### Density and volume per atom of crystals that contain nickel

We now look at 10 crystals that contain nickel. Their density and volume per atom, as given below, come from PBEsol calculations carried out in GPAW 26.7.0. Unlike the other columns, the mean atomic mass needs no calculation of the crystal. The formula fixes it.

```
crystal      structure  density (g/cm³)  volume per atom (Å³)  mean atomic mass (u)
NiAu2Sn        Heusler           14.318                16.565                 142.8
NiRu5            P-6m2           12.072                12.931                  94.0
NiAuPd2Ge2       P-6m2           11.557                14.697                 102.3
NiCu4AgBi2          Pm           10.799                16.121                 104.8
MnFe2Co2Ni7      P-4m2            8.978                10.717                  57.9
AlNiCuRu          P4mm            8.523                12.191                  62.6
Ni8SiGe7            Pm            8.052                12.967                  62.9
CoNiTe4          P-3m1            8.050                21.590                 104.7
Al2Ni2CuPt       P-4m2            7.904                15.056                  71.7
NiGe2             Cmce            7.682                14.696                  68.0
```

CoNiTe4 has the largest volume per atom of the table, 21.590 Å³. At the other end is MnFe2Co2Ni7, with 10.717 Å³. Crystals with a larger volume per atom mostly have a higher mean atomic mass as well, although this is a tendency rather than a strict rule. An exception appears with NiGe2 and NiRu5. The mean atomic mass of NiGe2 is lower (68.0 u, against 94.0 u for NiRu5), even though NiGe2 has the larger volume per atom (14.696 Å³, against 12.931 Å³).